This table gives 12 crystals of space group Immm with their volumes per atom, calculated in SIESTA 5.4.2 with PBEsol. Mean atomic mass is not a calculated result. It follows from the formula.

| crystal | volume per atom (Å³) | mean atomic mass (u) |
|---|---|---|
| Hf2TiSnO8 | 11.93 | 54.3 |
| Ti2VC3 | 9.54 | 30.5 |
| NiCu2Rh2 | 12.17 | 78.3 |
| HfTi2CN2 | 10.36 | 52.4 |
| Rb2PtS2 | 25.31 | 86.0 |
| Y2AlN3 | 12.61 | 41.1 |
| InCd3 | 22.47 | 113.0 |
| Ag2PdO2 | 13.37 | 70.8 |
| TiTa2NbO8 | 11.40 | 52.6 |
| Pb3Te2Se | 32.24 | 159.3 |
| K2PdO2 | 16.90 | 43.3 |
| NiCu2Ru2 | 12.10 | 77.6 |

Volume per atom spans from 9.54 Å³ for Ti2VC3 to 32.24 Å³ for Pb3Te2Se. A higher mean atomic mass generally goes with a larger volume per atom here, though not in every case. Compare NiCu2Ru2 and K2PdO2. NiCu2Ru2 has a higher mean atomic mass (77.6 u vs 43.3 u), but its volume per atom is smaller: 12.10 Å³ vs 16.90 Å³. For the 4 crystals that contain titanium, mean volume per atom is 10.81 Å³. For all others it is 18.40 Å³. These results do not tell whether every crystal here can be made, and some exist only on paper.